**Crystals of space group Pm, lattice parameter b and bulk modulus**

The data set covers 15 crystals of space group Pm. For each of them the table gives the lattice parameter b and bulk modulus, calculated with PET-MAD-S 1.6+D3(BJ) in UPET 0.3.1.

```
crystal        b (Å)  bulk modulus (GPa)
Mg3Cd5Te8       4.58               38.78
La2Br5Cl        4.52               33.80
BiSb3Te2Se4     4.15               34.38
In4Te2SeS       4.13               28.40
Bi2Sb2TeSe3S2   4.10               34.35
Bi4Sb4TeSe6S5   4.06               35.95
Sb4Te2SeS3      4.04               22.95
GaInS2          3.70               34.85
ZrHfSeS3        3.69               34.79
ZrHf3Se3S5      3.69               35.09
Y2AlGa3In2N8    3.40              147.61
Mo4Te3S5        3.30               45.01
Mo4TeSe2S5      3.24               46.23
Hf3SiGe2N8      3.22              156.15
Si4GeSnN8       3.00              185.55
```

I see a tendency for crystals with a higher bulk modulus to have a smaller lattice parameter b, with some exceptions. Against this tendency, the lattice parameter b of Mg3Cd5Te8 (4.58 Å) is larger than that of Sb4Te2SeS3 (4.04 Å), although Mg3Cd5Te8 has a higher bulk modulus (38.78 GPa against 22.95 GPa). Of all the crystals here, Mg3Cd5Te8 has the largest lattice parameter b (4.58 Å) and Si4GeSnN8 the smallest lattice parameter b (3.00 Å).